Crystals that contain gallium, mean nearest-neighbour distance and density

Below are mean nearest-neighbour distance and density of 18 crystals that contain gallium, calculated with MS-B86bl using VASP. The mean atomic mass is not a computed result, it follows from the formula. These results say nothing about whether each crystal can be synthesised, and a few of them exist only on paper.

| crystal | mean nearest-neighbour distance (Å) | density (g/cm³) | mean atomic mass (u) |
|---|---|---|---|
| Ga2InBi2As (I-4m2) | 2.681 | 6.636 | 125 |
| Al2GaP3 (P3m1) | 2.378 | 2.885 | 36 |
| GaP (NiAs type) | 2.562 | 4.976 | 50 |
| Ga4As3N (P-43m) | 2.215 | 5.420 | 65 |
| GaP (WC type) | 2.592 | 4.816 | 50 |
| GaCuS2 (I-42d) | 2.308 | 4.326 | 49 |
| GaInAs2 (P4/mmm) | 2.763 | 6.544 | 84 |
| Ga3In4BSb8 (P3m1) | 2.604 | 5.568 | 103 |
| GaAs (zinc blende) | 2.481 | 5.110 | 72 |
| GaInSb2 (P3m1) | 2.725 | 5.463 | 107 |
| Ga6SbP5 (P3m1) | 2.395 | 4.409 | 58 |
| GaN (zinc blende) | 1.958 | 6.018 | 42 |
| Ga2InSb2As (I-4m2) | 2.631 | 5.430 | 95 |
| Ga2Cu2Se3S (C2) | 2.350 | 5.212 | 67 |
| GaAlN2 (Pmn2_1) | 1.907 | 4.700 | 31 |
| Ga4Bi3Sb (I4mm) | 2.903 | 8.225 | 128 |
| GaCuSeS (Cc) | 2.332 | 4.952 | 61 |
| GaP (wurtzite) | 2.372 | 4.038 | 50 |

Where the density is higher, the mean atomic mass is mostly higher as well. Compare GaN and GaAs: the density of GaN is higher (6.018 g/cm³ against 5.110 g/cm³), while its mean atomic mass is lower (42 u against 72 u). Density is mean atomic mass over volume per atom. The volume per atom is 23.5 Å³ for GaAs and 11.6 Å³ for GaN, and that difference is large enough to make GaAs less dense despite its heavier atoms. Another exception is GaInAs2 against GaInSb2. The density of GaInAs2 is higher, 6.544 g/cm³ against 5.463 g/cm³, but its mean atomic mass of 84 u is lower than the 107 u of GaInSb2. GaInSb2 has heavier atoms than GaInAs2 but is still less dense. Its atoms take up more room, 32.5 Å³ against 21.2 Å³, and with density being mean atomic mass over volume per atom, that settles it. Mean density: 4.225 g/cm³ for the 5 crystals that contain phosphorus, 5.662 g/cm³ for the others. At 8.225 g/cm³, the density of Ga4Bi3Sb is the highest here. The density of Al2GaP3, 2.885 g/cm³, is the lowest.